### Point defects in crystals that contain magnesium: gap between filled and empty levels and maximum atomic spin moment

For 12 point defects in crystals that contain magnesium, the table gives the gap between filled and empty levels and maximum atomic spin moment, as calculated with LDA in GPAW 26.7.0. Structures: relaxed with PBE before these calculations.

| crystal | crystal structure | defect | gap between filled and empty levels (eV) | max. spin moment of an atom (μB) |
|---|---|---|---|---|
| MgZnSe2 | P3m1 | Mg interstitial, cell of 37 atoms | 0.00 | 0.000 |
| MgZnCd2Te4 | I-4 | Mg vacancy, cell of 31 atoms | 0.00 | 0.001 |
| MgCdPCl | I2_12_12_1 | Cl interstitial, cell of 33 atoms | 0.14 | 0.123 |
| MgZnO2 | R-3m | N-doped, cell of 28 atoms | 0.00 | 0.175 |
| MgZn2CdO4 | Pm | Au-doped, cell of 32 atoms | 0.00 | 0.251 |
| MgAl2O4 | R3m | N-doped, cell of 28 atoms | 0.00 | 0.254 |
| MgZnCdO3 | Cmc2_1 | 16.7% N | 0.00 | 0.255 |
| Mg2B2O5 | P-1 | 10% N | 0.49 | 0.304 |
| MgBe3O4 | Cm | Be vacancy (site 3 of 3), cell of 31 atoms | 0.51 | 0.343 |
| MgO2 | Pa-3 | 12.5% Cl | 0.69 | 0.346 |
| MgHgF4 | Cmmm | S-doped, −0.8% biaxial strain in the (100) plane, cell of 24 atoms | 0.19 | 0.417 |
| MgF2 | rutile | Au-doped, +1.5% biaxial strain in the (001) plane, cell of 24 atoms | 0.25 | 0.635 |

The largest maximum atomic spin moment belongs to Au-doped MgF2, at 0.635 μB. The smallest belongs to the Mg interstitial in MgZnSe2, at 0.000 μB. In most cases, the crystal with the larger maximum atomic spin moment also has the larger gap between filled and empty levels. MgZnCdO3 with 16.7% N and the Cl interstitial in MgCdPCl go against this. MgZnCdO3 with 16.7% N has the larger maximum atomic spin moment (0.255 μB against 0.123 μB), yet its gap between filled and empty levels is smaller: 0.00 eV against 0.14 eV. Average maximum atomic spin moment of the 5 crystals that contain zinc: 0.136 μB. Of the others: 0.346 μB.